### Summary of density of states near the Fermi level, distance to the site's neighbours and change in volume per atom for point defects in crystals that contain silicon

For 11 point defects in crystals that contain silicon, the density of states near the Fermi level, distance to the site's neighbours and change in volume per atom were calculated with PBEsol, using VASP, and are summarised in the table.

```
crystal     crystal structure                                             defect  DOS within 0.4 eV of the Fermi level (states/eV per atom)  mean distance to neighbours (Å)  change in volume (%)
Ni3Si                    R-3m  16.7% Au, +1.2% biaxial strain in the (111) plane                                                      0.497                           2.5282                 6.576
CoSi2                fluorite                         Ag-doped, cell of 24 atoms                                                      0.279                           2.4975                 3.781
NiSi                    P2_13                                             25% Cu                                                      0.426                           2.4465                 3.770
CoNi2PdSi4                 Pm                                             25% Pt                                                      0.285                           2.4184                 3.428
Pt4SiGe3                   Pm                                             25% Ag                                                      0.325                           2.7708                 3.260
TaSiC2                   P3m1                                             25% In                                                      0.249                           2.1476                 2.077
TiSi                     Cmmm  12.5% Ge, +1.2% biaxial strain in the (100) plane                                                      0.599                           2.7601                 0.667
Pd2Si                   P-62m                                           11.1% Al                                                      0.243                           2.5063                 0.503
ZrCuSiAs               P4/nmm      25% Ge, +2% biaxial strain in the (001) plane                                                      0.216                           2.7284                 0.338
Fe5Si3               P6_3/mcm                         Co-doped, cell of 32 atoms                                                      0.866                           2.3337                −0.109
Pt2MoSi3               Pmc2_1                                           12.5% Pd                                                      0.218                           2.4506                −0.188
```

The distance to the site's neighbours is largest for Pt4SiGe3 with 25% Ag, with 2.7708 Å, and smallest for TaSiC2 with 25% In, with 2.1476 Å. The distance to the site's neighbours and the change in volume per atom do not appear to be related in any clear way here. Nearly equal values of the distance to the site's neighbours are found for NiSi with 25% Cu and Pt2MoSi3 with 12.5% Pd (2.4465 Å, 2.4506 Å), but the change in volume per atom is clearly different (3.770 % against −0.188 %).